**Maximum atomic spin moment and gap between filled and empty levels of point defects in crystals that contain oxygen**

Here we compare 10 point defects in crystals that contain oxygen. For each one the table gives the maximum atomic spin moment and gap between filled and empty levels. The values come from OFR2 calculations in VASP 6.6.1. The crystal structures come from an earlier relaxation with r2SCAN.

```
crystal   crystal structure                       defect  max. spin moment of an atom (μB)  gap between filled and empty levels (eV)
SrTiO3               I4/mcm   Mn-doped, cell of 40 atoms                             2.613                                       1.6
PbTiO3                 P4mm    C-doped, cell of 30 atoms                             0.695                                       0.5
ZnSnO3                  R3c   Ag-doped, cell of 40 atoms                             0.390                                       0.0
BaZrO3     cubic perovskite   As-doped, cell of 40 atoms                             0.321                                       0.3
Zr3TiO8               P-43m   Bi-doped, cell of 48 atoms                             0.195                                       0.4
KBi2SbO6                 R3  K vacancy, cell of 39 atoms                             0.173                                       0.2
YVO4               I4_1/amd   Ge-doped, cell of 36 atoms                             0.158                                       0.1
Ba2ZrO4              I4/mmm   Sc-doped, cell of 35 atoms                             0.143                                       0.0
ScTaO4                 P2/c                       25% Hf                             0.123                                       0.0
TaInO4                 P2/c                     12.5% Zn                             0.098                                       0.0
```

As a rule, a larger gap between filled and empty levels comes with a larger maximum atomic spin moment. The rule is a tendency, not a law. Ag-doped ZnSnO3 has a gap between filled and empty levels of 0.0 eV and a maximum atomic spin moment of 0.390 μB. The K vacancy in KBi2SbO6 has a larger gap between filled and empty levels, 0.2 eV. Its maximum atomic spin moment, 0.173 μB, is nonetheless smaller. This pair goes against the trend.